Listed are 8 crystals with the rutile structure with their lattice parameter c and mean nearest-neighbour distance, all calculated with WC as implemented in SIESTA.

| crystal | c (Å) | mean nearest-neighbour distance (Å) |
|---|---|---|
| PbO2 | 3.48 | 2.2026 |
| MgF2 | 3.11 | 1.9959 |
| ZrO2 | 3.25 | 2.0993 |
| NiF2 | 3.06 | 1.9858 |
| CaCl2 | 4.17 | 2.7281 |
| CdF2 | 3.52 | 2.1973 |
| RuSe2 | 3.84 | 2.4435 |
| CaBr2 | 4.36 | 2.8782 |

As a rule, though not strictly, lattice parameters c and mean nearest-neighbour distances rise together in this table. Compare CdF2 with PbO2: the lattice parameter c is 3.52 Å against 3.48 Å, while the mean nearest-neighbour distance is 2.1973 Å against 2.2026 Å, so the mean nearest-neighbour distance of CdF2 is smaller despite its larger lattice parameter c. The mean nearest-neighbour distance ranges from 1.9858 Å for NiF2 to 2.8782 Å for CaBr2.